**Table of ionisation energy and band gap for films with (100) faces**

All values in the table come from PBE calculations in GPAW 26.7.0, and they cover the ionisation energy and band gap of 9 films with (100) faces.

```
crystal,crystal structure,film,ionisation energy (eV),band gap (eV)
Na2ZnSnSb2(100),–,"9 Å, Sn at the surface",3.7,0.26
Al4GaAs2P3(100),Imm2,7.9 Å,5.4,1.37
SnO2(100),rutile,12.0 Å,8.0,1.38
MgSiN2(100),Pna2_1,5.3 Å,4.8,2.27
AlGa2Sb3(100),I-4m2,8.8 Å,4.7,0.64
Nb2O5(100),C2/m,13.0 Å,5.8,1.42
Sc2GeTe2Se2(100),Imm2,8.5 Å,4.6,0.56
La2SnS5(100),Pbam,4.0 Å,6.2,1.28
Hg5Te3Se2(100),Imm2,9.2 Å,5.2,0.69
```

The largest band gap belongs to MgSiN2(100) (2.27 eV), while Na2ZnSnSb2(100) has the smallest (0.26 eV). On the whole, the band gap rises with the ionisation energy in this table. La2SnS5(100) doesn't follow this. Its ionisation energy is higher than that of MgSiN2(100) (6.2 eV against 4.8 eV), yet its band gap, 1.28 eV, is smaller than the 2.27 eV of MgSiN2(100).